Point defects in crystals that contain silicon: distance to the site's neighbours and change in volume per atom

GPAW calculations with PBE provided the distance to the site's neighbours and change in volume per atom of the 16 point defects in crystals that contain silicon in the table.

| crystal | crystal structure | defect | mean distance to neighbours (Å) | change in volume (%) |
|---|---|---|---|---|
| HfTi3Si2Ge2 | Pm | 16.7% Ta | 2.739 | 0.1 |
| ZrHfSi2S2 | P4mm | Ti-doped, cell of 24 atoms | 2.697 | -1.3 |
| BaAlSiH | P3m1 | Zn-doped, +0.5% biaxial strain in the (0001) plane, cell of 36 atoms | 1.758 | -0.3 |
| SiGeC | C2/m | 12.5% Ga | 2.051 | 0.4 |
| FeSi | P2_13 | Ge-doped, cell of 32 atoms | 2.598 | 0.8 |
| SiGe3 | P3m1 | Mn-doped, cell of 36 atoms | 2.454 | 0.2 |
| SiC | P6_3mc | 16.7% P | 1.860 | -1.1 |
| Si2Sn | P-3m1 | As-doped, cell of 24 atoms | 2.620 | 0.6 |
| Si5Ge6Sn | P31m | P-doped, cell of 36 atoms | 2.460 | -0.4 |
| Si4Ge3C | P-43m | Al-doped, cell of 32 atoms | 2.083 | 0.5 |
| Si2GeC | Pmn2_1 | 25% B | 2.004 | 1.8 |
| SiGe2Sn | Pm | 16.7% As | 2.581 | 1.1 |
| Li4SiGeS6 | Cm | Mg-doped, cell of 36 atoms | 2.492 | 1.3 |
| SiGe4 | R-3m | Bi-doped, cell of 30 atoms | 2.741 | 3.2 |
| MoSiGe | I4mm | 11.1% W | 2.680 | 0.1 |
| RuSi | P2_13 | 12.5% Re | 2.726 | 0.7 |

Of the crystals listed, Bi-doped SiGe4 has the largest change in volume per atom (3.2 %) and Ti-doped ZrHfSi2S2 the smallest (-1.3 %). No clear relation between the change in volume per atom and the distance to the site's neighbours is apparent in the table.